Crystals that contain platinum: calculated bulk modulus, elastic constant C11, density of states near the Fermi level and maximum zone-centre phonon frequency without LO shift

For 11 crystals that contain platinum, the table lists the bulk modulus, elastic constant C11, density of states near the Fermi level and maximum zone-centre phonon frequency without LO shift as computed with r2SCAN. I ran all calculations in the unnamed code.

```
crystal      structure  bulk modulus (GPa)  C11 (GPa)  DOS within 0.2 eV of the Fermi level (states/eV per atom)  max. phonon at Γ, no LO shift (cm⁻¹)
TiAgPt2          P-6m2                 165        238                                                       0.75                                 300.8
Cu2PtW          P4/mmm                 218        301                                                       1.05                                 198.1
PtWGe2         Heusler                 199        351                                                       0.24                                 187.8
AlCu2Pt          P-3m1                 170        266                                                       0.40                                 332.6
Al5Co4Pt        P4/mmm                 200        374                                                       0.30                                 422.9
TiAlPt2           P4mm                 174        204                                                       0.44                                 310.7
PtRhIr2           P4mm                 321        592                                                       1.01                                 216.3
PtRhMo2           P4mm                 272        509                                                       0.60                                 272.0
ThPt3       Cu3Au type                 188        260                                                       0.52                                 139.2
AlCu2Pt          I-4m2                 183        225                                                       0.32                                 287.2
Ga2Pt     antifluorite                 134        154                                                       0.35                                 166.7
```

Of all entries, PtRhIr2 has the highest elastic constant C11 (592 GPa) and Ga2Pt the lowest (154 GPa). A higher bulk modulus mostly goes along with a higher elastic constant C11 in this set. An exception: TiAlPt2 has a higher bulk modulus than TiAgPt2 (174 GPa against 165 GPa), yet its elastic constant C11 of 204 GPa is lower than the 238 GPa of TiAgPt2.